The table lists the Grüneisen parameter and density of states near the Fermi level of 13 crystals of two elements, all calculated with PBEsol in VASP 6.6.1.

```
crystal    structure  Grüneisen parameter at 300 K  DOS within 0.2 eV of the Fermi level (states/eV per atom)
Ge5C           I-4m2                         0.768                                                      0.112
CaGe2           R-3m                         1.204                                                      0.180
Ni2Si         I4/mmm                         1.532                                                      0.412
Ta3Ga2        P4/mbm                         1.719                                                      0.320
ZrP        rock salt                         1.782                                                      0.438
Al3Ni5          Cmmm                         1.807                                                      0.472
LuS        rock salt                         1.855                                                      0.411
LaNi2    cubic Laves                         1.945                                                      0.585
LaPb3     Cu3Au type                         2.016                                                      0.667
CoBi       NiAs type                         2.067                                                      0.838
Pt2W            Immm                         2.439                                                      0.550
IrRu3     Cu3Au type                         2.513                                                      0.914
AlAg          P4/mmm                         2.586                                                      0.373
```

Crystals with a larger Grüneisen parameter mostly have a higher density of states near the Fermi level as well. Compare AlAg with LaNi2: a larger Grüneisen parameter for AlAg (2.586 against 1.945) comes with a lower density of states near the Fermi level (0.373 states/eV per atom against 0.585 states/eV per atom). AlAg has the largest Grüneisen parameter in the table, 2.586, and Ge5C has the smallest, at 0.768.